## Calculated basal-plane product of resistivity and mean free path and c-axis Drude plasma energy for crystals that contain germanium

The table lists basal-plane product of resistivity and mean free path and c-axis Drude plasma energy for 8 crystals that contain germanium, calculated at the PBEsol level with GPAW. The formula alone fixes the mean atomic mass, so this column is not a computed result.

```
crystal   structure  basal-plane product of resistivity and mean free path (×10⁻¹⁶ Ω m²)  mean atomic mass (u)  c-axis Drude plasma energy (eV)
TiWGe2         P4mm                                                                 9.09                    94                            3.205
NaZnGe       P4/nmm                                                                12.76                    54                            2.539
LaAl2Ge2      P-3m1                                                                13.25                    68                            2.073
TaNbGe         P3m1                                                                13.27                   115                            4.763
NaMgGe       P4/nmm                                                                13.95                    40                            1.899
Ru2SiGe      P4/mmm                                                                14.47                    76                            5.303
NiPtGe        I-4m2                                                                16.20                   109                            8.319
NaAlGe       P4/nmm                                                                43.98                    41                            0.439
```

A higher mean atomic mass generally goes with a higher c-axis Drude plasma energy across these crystals. The tendency does not hold for TiWGe2 and Ru2SiGe. With a higher mean atomic mass (94 u against 76 u), TiWGe2 still has a lower c-axis Drude plasma energy (3.205 eV against 5.303 eV).